**Minimum direct gap, mean nearest-neighbour distance and density of crystals that contain nitrogen**

With LDA in SIESTA 5.4.2, the minimum direct gap, mean nearest-neighbour distance and density were calculated for 6 crystals that contain nitrogen. The results are listed in the table. The mean atomic mass is fixed by the formula. It is not obtained from the calculations.

| crystal | minimum direct gap (eV) | mean nearest-neighbour distance (Å) | density (g/cm³) | mean atomic mass (u) |
|---|---|---|---|---|
| InAlN2 (P-6m2) | 1.59 | 2.041 | 5.663 | 42.5 |
| ScN (P6_3/mmc) | 0.96 | 2.118 | 3.798 | 29.5 |
| Sc2AlInN4 (P-4m2) | 1.99 | 2.023 | 4.519 | 36.0 |
| Ge3N4 (Fd-3m) | 2.05 | 1.927 | 6.514 | 39.1 |
| Y3Sc2Ga3N8 (Cm) | 1.40 | 2.039 | 5.750 | 42.4 |
| ScInN2 (P-3m1) | 1.06 | 2.255 | 6.704 | 46.9 |

A tendency is seen between mean atomic mass and density. Where the mean atomic mass is higher, the density is mostly higher too. Against this tendency, the density of InAlN2 (5.663 g/cm³) is lower than that of Ge3N4 (6.514 g/cm³), although InAlN2 has a higher mean atomic mass (42.5 u against 39.1 u). Why is InAlN2 less dense than Ge3N4 despite heavier atoms? The volume per atom is 12.448 Å³ for InAlN2 and 9.975 Å³ for Ge3N4. Density equals the mean atomic mass divided by this volume, so the larger volume of InAlN2 explains the result. Of all entries, the density of ScInN2 is highest (6.704 g/cm³). That of ScN is lowest (3.798 g/cm³).